Crystals of space group R-3m, minimum direct gaps

I ran r2SCAN calculations in GPAW on 13 crystals of space group R-3m to get their minimum direct gaps. The table gives the results. Before these calculations I relaxed the structures with PBEsol. The mean atomic mass is determined by the formula and is not a computed result.

| crystal | minimum direct gap (eV) | mean atomic mass (u) |
|---|---|---|
| KLuF4 | 7.0 | 48.3 |
| CsLuF4 | 6.9 | 64.0 |
| RbLuF4 | 6.9 | 56.1 |
| Mg2SeS | 3.5 | 39.9 |
| KYS2 | 3.4 | 48.0 |
| KLaS2 | 3.2 | 60.5 |
| RbLaS2 | 3.2 | 72.1 |
| AgBiO2 | 2.3 | 87.2 |
| KBiS2 | 2.1 | 78.0 |
| InTlS2 | 1.5 | 95.8 |
| PtSn3S8 | 1.3 | 67.3 |
| NaSbTe2 | 1.3 | 100.0 |
| NaTlO2 | 1.2 | 64.8 |

Of all entries, KLuF4 comes out with the largest minimum direct gap (7.0 eV), while NaTlO2 has the smallest (1.2 eV). There is a tendency for the minimum direct gap to be smaller in crystals whose mean atomic mass is higher, but it does not hold for every pair. AgBiO2 does not fit this: its mean atomic mass is higher than that of NaTlO2 (87.2 u against 64.8 u), yet its minimum direct gap is larger (2.3 eV against 1.2 eV). The mean atomic mass hardly differs between KLuF4 (48.3 u) and KYS2 (48.0 u), while the minimum direct gap does, 7.0 eV against 3.4 eV.